**Crystals that contain germanium: computed shear modulus and Debye temperature**

For 10 crystals that contain germanium, the shear modulus and Debye temperature were calculated with PBE using VASP. The values are given below. No calculation is needed for the mean atomic mass, which is fixed by the formula of each crystal.

```
crystal     structure  shear modulus (GPa)  mean atomic mass (u)  elastic Debye temperature (K)
SiGe5N8           I-4                107.4                 35.95                            665
HfSiGeSnO8         P2                 95.1                 43.83                            563
SiGe3N4O2          P1                 61.5                 33.40                            536
HfGeO4          I-4m2                 59.0                 52.52                            420
TiGeO4          F-43m                 21.4                 30.75                            368
Si2GeSn         P-4m2                 43.3                 61.88                            365
ZnCdGeSnO6         R3                 35.6                 46.51                            335
GeSnS2            R3m                 20.9                 63.86                            248
GeSn2Te2Se       P3m1                 19.6                107.37                            193
Pt2SiGe        P4/mmm                 15.0                122.72                            145
```

Shear modulus and Debye temperature follow each other loosely: the crystals with a higher shear modulus are mostly those with a higher Debye temperature. Exceptions exist, such as Si2GeSn compared with TiGeO4. The shear modulus of Si2GeSn (43.3 GPa) is higher than that of TiGeO4 (21.4 GPa), but its Debye temperature (365 K) is lower than 368 K. Of all entries, SiGe5N8 has the highest Debye temperature, at 665 K, while Pt2SiGe has the lowest Debye temperature, at 145 K.